### The calculated maximum zone-centre phonon frequency without LO shift and minimum optical phonon frequency of a set of crystals that contain aluminium

Using PBEsol+D3 in SIESTA, we calculated the maximum zone-centre phonon frequency without LO shift and minimum optical phonon frequency of 10 crystals that contain aluminium, and the results are collected in the table below. The mean atomic mass is given by the formula of each crystal, not by the calculations.

```
crystal,structure,"max. phonon at Γ, no LO shift (cm⁻¹)",mean atomic mass (u),min. optical phonon at Γ (cm⁻¹)
AlCuTe2,I-42d,333.98,86.43,50.0
AlInAs2,R3m,357.28,72.91,50.7
Al2BiAs,P3m1,358.24,84.47,40.5
AlGaIn2Se6,P-6m2,366.64,80.02,-123.2
LaAlS3,R-3c,403.67,52.41,58.7
Al2TeSe,R3m,459.24,65.13,54.5
AlN,wurtzite,728.53,20.49,236.4
Al2CS,P3m1,736.18,24.51,145.0
AlGaCu2O4,P-3m1,788.77,35.97,52.7
AlAuO2,P6_3/mmc,791.65,63.99,36.8
```

A higher mean atomic mass tends to go with a lower maximum zone-centre phonon frequency without LO shift in this table. The trend is not without exceptions. The mean atomic mass of AlAuO2 is higher than that of AlN, 63.99 u compared with 20.49 u, but the maximum zone-centre phonon frequency without LO shift of AlAuO2 is higher: 791.65 cm⁻¹ against 728.53 cm⁻¹. Of all the crystals here, AlAuO2 has the highest maximum zone-centre phonon frequency without LO shift, at 791.65 cm⁻¹, and AlCuTe2 the lowest maximum zone-centre phonon frequency without LO shift, at 333.98 cm⁻¹. Readers scanning the phonon frequencies will find that imaginary values appear as negative numbers. A single one is enough to show that the structure cannot remain stable in this form.